## Films with (110) faces that contain selenium: electron affinity, minimum direct gap, ionisation energy and surface energy

Below are 11 films with (110) faces that contain selenium. The columns give their electron affinity, minimum direct gap, ionisation energy and surface energy. These values come from r2SCAN calculations in GPAW 26.7.0.

| crystal | crystal structure | film | electron affinity (eV) | minimum direct gap (eV) | ionisation energy (eV) | surface energy (J/m²) |
|---|---|---|---|---|---|---|
| GeSnSe2(110) | Cmc2_1 | 4.2 Å | 4.190 | 1.5 | 5.600 | 0.1 |
| MgPb2Te2Se(110) | I4mm | 12.6 Å | 3.694 | 1.6 | 4.616 | 0.2 |
| Pb2SeS(110) | P4/mmm | 12.0 Å | 3.104 | 1.5 | 4.603 | 0.2 |
| Cd3TeSe2(110) | Cmc2_1 | 4.3 Å | 3.487 | 2.5 | 6.035 | 0.3 |
| PbSe(110) | rock salt | 13.2 Å | 3.595 | 1.2 | 4.781 | 0.3 |
| GaAgSe2(110) | I-42d | 8.4 Å | 4.142 | 1.9 | 5.930 | 0.3 |
| TlCuSe2(110) | I-42d | 8.3 Å | 4.763 | 0.3 | 5.041 | 0.3 |
| GaCuSe2(110) | I-42d | 4.0 Å | 3.471 | 2.3 | 5.780 | 0.4 |
| CdSe(110) | zinc blende | 10.9 Å | 4.318 | 1.6 | 5.941 | 0.4 |
| Cd2TeSe(110) | Pmn2_1 | 8.0 Å | 4.326 | 1.3 | 5.627 | 0.5 |
| MgSe(110) | zinc blende | 10.5 Å | 3.053 | 3.4 | 6.384 | 0.5 |

The largest minimum direct gap belongs to MgSe(110), with 3.4 eV. The smallest belongs to TlCuSe2(110), with 0.3 eV. The minimum direct gap mostly grows with the ionisation energy. A few crystals may break this pattern. An exception: Cd2TeSe(110) has an ionisation energy of 5.627 eV, above the 4.616 eV of MgPb2Te2Se(110). Its minimum direct gap, 1.3 eV, is smaller than the 1.6 eV of MgPb2Te2Se(110).